The table lists the distance to the site's neighbours and substitution energy of 6 point defects in crystals that contain silicon, calculated with PBE+D3(BJ) in CP2K 2026.2.

```
crystal,crystal structure,defect,mean distance to neighbours (Å),substitution energy (eV)
SiSnC2,P3m1,"Sb-doped, cell of 32 atoms",2.1017,1.729
SiGeSn,P3m1,"In-doped, cell of 24 atoms",2.7084,0.658
SiGe,P3m1,"As-doped, cell of 36 atoms",2.4370,0.621
Si3Ge2C,I-4m2,"P-doped, cell of 30 atoms",2.4227,-2.144
SiC,I4/mmm,"N-doped, +2% biaxial strain in the (001) plane, cell of 32 atoms",2.0644,-2.018
SnGeSiC,R3m,"Sb-doped, cell of 28 atoms",2.3336,1.419
```

In the table, Sb-doped SiSnC2 has the highest substitution energy, at 1.729 eV, and P-doped Si3Ge2C has the lowest substitution energy, at -2.144 eV. In this table, the distance to the site's neighbours and the substitution energy show no clear relation. With distance to the site's neighbours values of 2.4370 Å and 2.4227 Å, As-doped SiGe and P-doped Si3Ge2C are nearly alike in this respect, yet their substitution energy is 0.621 eV and -2.144 eV, respectively. The defects are neutral, and their energies refer to atoms exchanged with the pure elements.